### Maximum instantaneous d-shell moment and maximum lasting d-shell moment of crystals that contain cobalt

For 18 crystals that contain cobalt, maximum instantaneous d-shell moment and maximum lasting d-shell moment were computed using PBEsol+DMFT in w2dynamics, and the results are collected below. All calculations start from structures relaxed with PBEsol. The calculations assume a paramagnet at 600 K. The mean atomic mass is not a calculated result. It follows directly from the formula.

| crystal | structure | mean atomic mass (u) | max. instantaneous moment of a d shell (μB) | max. lasting moment of a d shell (μB) |
|---|---|---|---|---|
| Li2CdCo6Si3 | Cmmm | 47 | 1.33 | 0.16 |
| TaNbCo4 | F-43m | 85 | 1.75 | 0.23 |
| Ti3Co4Ag | C2/m | 61 | 1.62 | 0.24 |
| YCo2 | cubic Laves | 69 | 1.48 | 0.34 |
| CoW | R-3m | 121 | 1.51 | 0.35 |
| CaCoNiGe2 | I-4m2 | 61 | 1.42 | 0.35 |
| Sc2GaCo | P4/mmm | 55 | 1.49 | 0.45 |
| Co3NiCu4 | Pm | 61 | 1.70 | 1.23 |
| CoNi7 | Fm-3m | 59 | 1.78 | 1.35 |
| CoNi4Cu3O8 | R-3m | 38 | 1.76 | 1.63 |
| CoPt7 | Fm-3m | 178 | 2.02 | 1.90 |
| Fe3Co2 | I4/mmm | 57 | 2.59 | 2.27 |
| GaFe3Co4 | P4/mmm | 59 | 2.70 | 2.45 |
| Fe2CoNi4Pd | P4/mmm | 64 | 2.78 | 2.56 |
| Al2InFe3Co6 | Immm | 57 | 2.77 | 2.56 |
| Mn2GaCo | F-43m | 60 | 2.98 | 2.59 |
| MnCoGe | P6_3/mmc | 62 | 3.09 | 2.75 |
| MnCo2Pb | Heusler | 95 | 3.74 | 3.60 |

Broadly, where the maximum lasting d-shell moment is larger, the maximum instantaneous d-shell moment is larger too. Sc2GaCo and TaNbCo4 go against this: Sc2GaCo has the larger maximum lasting d-shell moment (0.45 μB against 0.23 μB), yet its maximum instantaneous d-shell moment is smaller, 1.49 μB against 1.75 μB.